Lattice parameter a and band gap of crystals of space group I-42d

The values below are calculated, not measured. They give the lattice parameter a and band gap of 6 crystals of space group I-42d, from r2SCAN-L runs in VASP. The mean atomic mass is not a calculated result. It follows from the formula.

```
crystal,a (Å),band gap (eV),mean atomic mass (u)
ZnBeO2,4.27,3.0,26.60
MgGeP2,5.73,1.7,39.72
MgHgS2,5.79,1.5,72.25
AlCuTe2,6.05,1.5,86.43
MgGeAs2,5.95,1.0,61.69
GeSnP2,6.63,0.0,63.32
```

The table shows a trend. When the lattice parameter a is larger, the band gap is mostly smaller. Among the departures from this tendency is AlCuTe2. Its lattice parameter a of 6.05 Å exceeds the 5.95 Å of MgGeAs2, whereas its band gap (1.5 eV) is larger than the 1.0 eV found for MgGeAs2.